### Density, maximum zone-centre phonon frequency without LO shift and Young's modulus of crystals that contain potassium

This brief covers 14 crystals that contain potassium. For each, it gives density, maximum zone-centre phonon frequency without LO shift and Young's modulus. The values come from PBE calculations run in CP2K 2026.2.

```
crystal    structure  density (g/cm³)  max. phonon at Γ, no LO shift (cm⁻¹)  Young's modulus (GPa)
KAsS2           R-3m              3.1                                271.35                  72.43
K2LaScTe4       C2/m              4.4                                199.05                  41.14
KLiPbN2        P-4m2              4.7                                444.35                  47.55
K2NbBiO6       Fm-3m              5.5                                710.31                 199.36
K2CaIN        P4/mmm              2.7                                386.92                  34.60
KLaTeS           R3m              4.1                                199.71                  45.72
KScTeS           R3m              3.6                                283.26                  60.41
CsKPdBr4        Pmmm              3.5                                237.82                  12.43
KYC4            C2/m              2.7                               1865.26                  50.07
K2NbSbO6       Fm-3m              4.9                                793.91                 263.03
K2LaAlTe4       C2/m              4.4                                236.47                  37.43
KTlI2          P-3m1              4.5                                109.41                  13.82
K2TaSbO6       Fm-3m              6.0                                811.85                 273.71
KSn2AsBr2      P-6m2              4.4                                155.15                  31.99
```

The highest Young's modulus belongs to K2TaSbO6, at 273.71 GPa. The lowest belongs to CsKPdBr4, at 12.43 GPa. The trend is positive. A higher maximum zone-centre phonon frequency without LO shift usually comes with a higher Young's modulus. Compare KLiPbN2 with KAsS2. The maximum zone-centre phonon frequency without LO shift of KLiPbN2 is higher, at 444.35 cm⁻¹ against 271.35 cm⁻¹. The Young's modulus of KLiPbN2 is lower, at 47.55 GPa against 72.43 GPa. This breaks the trend. Another departure involves K2CaIN and KLaTeS. With 386.92 cm⁻¹, K2CaIN exceeds the 199.71 cm⁻¹ of KLaTeS in maximum zone-centre phonon frequency without LO shift. The Young's modulus of K2CaIN still does not follow. At 34.60 GPa, it is lower than the 45.72 GPa of KLaTeS. A mean Young's modulus of 245.37 GPa holds for the 3 crystals that contain oxygen. The remaining ones average 40.69 GPa.

Volumes from PBE tend to be slightly too large. The densities are then slightly too low.